Calculated mean nearest-neighbour distance and maximum atomic spin moment for films that contain cobalt

The following table gives the mean nearest-neighbour distance and maximum atomic spin moment for 11 films that contain cobalt. The values are results of PBE calculations run in VASP 6.6.1.

```
crystal        crystal structure                    film  mean nearest-neighbour distance (Å)  max. spin moment of an atom (μB)
MnCoNiPd(110)               Pmm2                   6.5 Å                                 2.48                              3.82
FeCo4(110)                I4/mmm                   5.3 Å                                 2.45                              2.86
Fe4Co(0001)                 R-3m                   8.2 Å                                 2.37                              2.85
AlFe2Co3(110)             P4/mmm                   4.0 Å                                 2.37                              2.77
CoPt(110)                 P4/mmm                  11.4 Å                                 2.60                              2.05
CoRh(111)                      –  9 Å, Co at the surface                                 2.53                              2.00
Co2Rh(10-10)           CdI2 type                   6.8 Å                                 2.43                              1.96
Co2Pd(11-20)           CdI2 type                   6.6 Å                                 2.42                              1.95
Co2Ir(11-20)           CdI2 type                   5.3 Å                                 2.39                              1.91
CoSbO4(100)                I-4m2                   7.8 Å                                 1.92                              1.76
TiCo2Sn(110)             Heusler                   6.5 Å                                 2.52                              0.49
```

Of all crystals listed, CoPt(110) shows the largest mean nearest-neighbour distance (2.60 Å). At the other end of the range stands CoSbO4(100), with 1.92 Å. No clear relation between maximum atomic spin moment and mean nearest-neighbour distance can be seen in this table.